**Calculated band gap, density and volume per atom of crystals that contain boron**

Listed below are 7 crystals that contain boron together with their band gap, density and volume per atom. These values were obtained from calculations with PBEsol performed in Quantum ESPRESSO.

| crystal | structure | band gap (eV) | density (g/cm³) | volume per atom (Å³) |
|---|---|---|---|---|
| YIr3B2 | P6/mmm | 0.00 | 14.41 | 13.19 |
| B2AsP | Pm | 0.97 | 4.21 | 12.58 |
| LiCuSi2B2 | P-3m1 | 0.00 | 3.41 | 12.02 |
| GaInBN3 | Imm2 | 1.05 | 6.31 | 10.41 |
| VWBC | Amm2 | 0.00 | 11.60 | 9.22 |
| ScGaB2N4 | Amm2 | 1.90 | 4.47 | 8.94 |
| BN | rock salt | 1.29 | 3.90 | 5.29 |

A mean band gap of 1.41 eV was found for the 3 crystals that contain nitrogen, and one of 0.24 eV for the rest. On the whole, the volume per atom decreased as the band gap increased, so that crystals with a larger band gap mostly had a smaller volume per atom. An exception to this tendency was B2AsP: its band gap was larger than that of VWBC (0.97 eV against 0.00 eV), yet its volume per atom was larger (12.58 Å³ against 9.22 Å³). Whether all of these crystals could be prepared was not shown by the calculations, and several existed only in theory.